The table lists the maximum zone-centre phonon frequency without LO shift, mean nearest-neighbour distance and density of 8 crystals that contain lead, all calculated with PET-MAD-S 1.6 in UPET.

```
crystal             max. phonon at Γ, no LO shift (cm⁻¹)  mean nearest-neighbour distance (Å)  density (g/cm³)
GePbC2 (P3m1)                                      718.3                               2.0762            8.349
Be4PbSe4S (Imm2)                                   588.8                               2.2804            4.944
CdGePbS4 (I-4)                                     386.1                               2.3634            4.354
Ge4Sn2Pb3C (R3m)                                   537.9                               2.5616            6.842
MgPb2S3 (P-3m1)                                    315.7                               2.8457            6.276
ZnHg2Pb3Te6 (P3m1)                                 155.4                               2.8884            6.480
MoPb2 (P6_222)                                     155.9                               2.9733           12.766
HgPb3Se4 (R-3m)                                    150.6                               3.0210            8.413
```

Crystals with a larger mean nearest-neighbour distance mostly have a lower maximum zone-centre phonon frequency without LO shift. Ge4Sn2Pb3C and CdGePbS4 break the tendency. The mean nearest-neighbour distance is larger for Ge4Sn2Pb3C (2.5616 Å, against 2.3634 Å), while the maximum zone-centre phonon frequency without LO shift is higher for Ge4Sn2Pb3C (537.9 cm⁻¹, against 386.1 cm⁻¹). We find the highest maximum zone-centre phonon frequency without LO shift for GePbC2, at 718.3 cm⁻¹, and the lowest maximum zone-centre phonon frequency without LO shift for HgPb3Se4, at 150.6 cm⁻¹. The 3 crystals that contain germanium have a mean maximum zone-centre phonon frequency without LO shift of 547.4 cm⁻¹, while the others average 273.3 cm⁻¹.